# Results for films with (10-10) faces: work function and density of states near the Fermi level

Each of the 8 films with (10-10) faces in the table has its work function and density of states near the Fermi level listed, as calculated with PBEsol in GPAW. All structures used here come from a prior relaxation with PBE.

| crystal | crystal structure | film | work function (eV) | DOS within 0.2 eV of the Fermi level (states/eV per atom) |
|---|---|---|---|---|
| PdTe2(10-10) | CdI2 type | 17.6 Å | 4.812 | 0.45 |
| AlCo(10-10) | R-3m | 4.7 Å | 4.198 | 0.75 |
| TaNb3C2(10-10) | – | 11 Å, Ta at the surface | 3.706 | 0.75 |
| Ta4Nb2C3(10-10) | – | 8 Å, Nb at the surface | 3.355 | 0.79 |
| RuRe(10-10) | P-3m1 | 9.5 Å | 4.805 | 0.90 |
| TaW2(10-10) | – | 8 Å, W at the surface | 4.350 | 0.99 |
| Co(10-10) | hcp | 8.6 Å | 3.840 | 1.00 |
| PtRu3(10-10) | – | 9 Å, Pt at the surface | 5.497 | 1.37 |

The work functions do not follow the densities of states near the Fermi level in any recognisable pattern. The largest work function in the table belongs to PtRu3(10-10), at 5.497 eV. At the other end is Ta4Nb2C3(10-10), with 3.355 eV.